# Calculated minimum direct gap and effective electron mass of single layers that contain bromine

With PBE in FLEUR, the minimum direct gap and effective electron mass were calculated for 6 single layers that contain bromine. The table collects the results. These calculations start from structures that had already been relaxed with PBEsol.

<table>
<tr><th>crystal</th><th>minimum direct gap (eV)</th><th>electron mass (mₑ)</th></tr>
<tr><td>BaIBr</td><td>4.69</td><td>0.91</td></tr>
<tr><td>SrIBr</td><td>4.56</td><td>0.68</td></tr>
<tr><td>CdPbBr4</td><td>3.49</td><td>0.54</td></tr>
<tr><td>PbBr2</td><td>3.21</td><td>0.33</td></tr>
<tr><td>PbIBr</td><td>3.08</td><td>0.30</td></tr>
<tr><td>SnIBr</td><td>2.65</td><td>0.29</td></tr>
</table>

Ordering the table by minimum direct gap reproduces the order by effective electron mass exactly. The largest minimum direct gap in the table belongs to BaIBr, at 4.69 eV, and the smallest to SnIBr, at 2.65 eV. The 3 crystals that contain lead have a mean minimum direct gap of 3.26 eV. For the others, the mean is 3.97 eV.